Poisson's ratio, Young's modulus and formation energy calculated for crystals that contain phosphorus

Calculated values of the Poisson's ratio, Young's modulus and formation energy are reported for 17 crystals that contain phosphorus. MACE 0.3.16 was used throughout, with MACE-MPA-0 as the method.

| crystal | structure | Poisson's ratio | Young's modulus (GPa) | formation energy (eV/atom) |
|---|---|---|---|---|
| AlInSbP | Pmm2 | 0.3115 | 68.0 | -0.23 |
| GaB2As2P | P3m1 | 0.2837 | 128.6 | -0.02 |
| AlP | zinc blende | 0.2996 | 115.3 | -0.63 |
| CaMgZr2P4 | P4/mmm | 0.2510 | 135.4 | -0.99 |
| Al3PN2 | P3m1 | 0.2987 | 169.9 | -0.95 |
| TiMnAsP | P3m1 | 0.1621 | 126.2 | -0.67 |
| Al2Ga2SbP3 | Pm | 0.2901 | 98.3 | -0.42 |
| Al2Ga2InAs4P | Cm | 0.3007 | 84.2 | -0.39 |
| MnRhP4 | P2/m | 0.2398 | 270.5 | -0.57 |
| Ta6As5P | P-62m | 0.2704 | 301.1 | -0.55 |
| Sc2PN | P4/mmm | 0.2311 | 213.0 | -1.29 |
| KInP2O7 | C2 | 0.2864 | 33.5 | -2.29 |
| TaNb2AsP2 | Cm | 0.2686 | 286.9 | -0.83 |
| KNi2Sb2P2 | Immm | 0.3446 | 41.4 | -0.25 |
| Al3AsP2 | P3m1 | 0.3068 | 107.4 | -0.58 |
| Al2In3P5 | Imm2 | 0.3081 | 95.6 | -0.39 |
| RuAsP | Pmn2_1 | 0.2431 | 279.5 | -0.51 |

Among the crystals considered, KNi2Sb2P2 has the highest Poisson's ratio, at 0.3446, while the lowest Poisson's ratio, 0.1621, is obtained for TiMnAsP. On the whole, crystals with a higher Young's modulus are found to have a lower Poisson's ratio. A deviation is observed for Ta6As5P compared with TiMnAsP. Its Young's modulus is higher (301.1 GPa against 126.2 GPa), but its Poisson's ratio (0.2704) is higher than that of TiMnAsP (0.1621).

It should be kept in mind that such calculations give no indication of whether every one of these crystals can be synthesized. Some are known only on paper.